## Summary of density and lattice parameter a in crystals of space group I4_1/amd that contain nitrogen

Using UPET with PET-OMAD-S, we computed the density and lattice parameter a of 10 crystals of space group I4_1/amd that contain nitrogen. The table summarizes the results. Mean atomic mass is set by the formula alone and is not a calculated quantity.

| crystal | density (g/cm³) | mean atomic mass (u) | a (Å) |
|---|---|---|---|
| W2N | 17.67 | 127.2 | 4.2406 |
| HfNbN2 | 11.38 | 74.9 | 4.4413 |
| TiTaN2 | 10.75 | 64.2 | 4.2967 |
| Mo2N | 9.69 | 68.6 | 4.2132 |
| ZrNbN2 | 7.92 | 53.0 | 4.4693 |
| TiNbN2 | 7.05 | 42.2 | 4.3029 |
| ScInN2 | 6.55 | 46.9 | 4.5870 |
| NbSiN2 | 6.49 | 37.3 | 4.3074 |
| Ti2N | 4.93 | 36.6 | 4.1043 |
| BaLi4N2 | 3.13 | 27.6 | 3.8163 |

The highest density in the table belongs to W2N (17.67 g/cm³), the lowest to BaLi4N2 (3.13 g/cm³). On the whole, entries whose density is higher also show a higher mean atomic mass. TiTaN2 runs against this trend: its density is higher than that of Mo2N (10.75 g/cm³ against 9.69 g/cm³), yet its mean atomic mass, at 64.2 u, is lower than the 68.6 u of Mo2N. For Mo2N the heavier atoms are outweighed by a larger volume per atom, 11.767 Å³ against 9.915 Å³ for TiTaN2, so Mo2N ends up the less dense of the two. The series TiNbN2 7.05 g/cm³, ZrNbN2 7.92 g/cm³, HfNbN2 11.38 g/cm³ shows the density going up at each step down the group.